### Comparing crystals of space group Cmmm by formation energy and mean nearest-neighbour distance

For 7 crystals of space group Cmmm we calculated the formation energy and mean nearest-neighbour distance with PET-OMat-S in UPET, and the results are in the table below.

| crystal | formation energy (eV/atom) | mean nearest-neighbour distance (Å) |
|---|---|---|
| TiMoN | -0.844 | 2.0190 |
| NbBrN | -0.576 | 2.2574 |
| YOs2ReSi2 | -0.379 | 2.5797 |
| Al3Ir5 | -0.600 | 2.6185 |
| Fe2CoSn3 | -0.013 | 2.6272 |
| TaW3 | -0.055 | 2.7534 |
| HfNb | 0.123 | 2.9449 |

There is a rough trend that the mean nearest-neighbour distance is larger where the formation energy is higher. The trend breaks for NbBrN and Al3Ir5. NbBrN has a formation energy of -0.576 eV/atom and Al3Ir5 one of -0.600 eV/atom, yet the mean nearest-neighbour distance is 2.2574 Å for NbBrN and 2.6185 Å for Al3Ir5, so smaller for NbBrN. The formation energy ranges from -0.844 eV/atom for TiMoN up to 0.123 eV/atom for HfNb.